### Change in volume per atom and maximum atomic spin moment for point defects in crystals that contain lead

Below are the change in volume per atom and maximum atomic spin moment of 8 point defects in crystals that contain lead. These were computed, not measured. We used r2SCAN as run in the unnamed code.

| crystal | crystal structure | defect | change in volume (%) | max. spin moment of an atom (μB) |
|---|---|---|---|---|
| PbTe | rock salt | Ti-doped, cell of 32 atoms | -1.784 | 1.8 |
| PbO2 | Pbcn | N-doped, cell of 24 atoms | 1.266 | 0.9 |
| MgPbO3 | R3c | Cu-doped, cell of 40 atoms | -0.018 | 0.8 |
| PbTiO3 | P4mm | Ge-doped, cell of 30 atoms | 8.103 | 0.5 |
| CaMo2PbO8 | I-4 | 6.25% Cl | 5.072 | 0.4 |
| Ti3Pb2O8 | C2/m | Ga-doped, cell of 26 atoms | -0.733 | 0.4 |
| HfTiPb2O6 | P4mm | Ga-doped, cell of 30 atoms | -0.748 | 0.2 |
| PbSe | rock salt | 3.7% Hf | -0.673 | 0.0 |

The largest change in volume per atom belonged to Ge-doped PbTiO3. It came to 8.103 %. The smallest belonged to Ti-doped PbTe, at -1.784 %. No clear pattern connected change in volume per atom with maximum atomic spin moment among these crystals.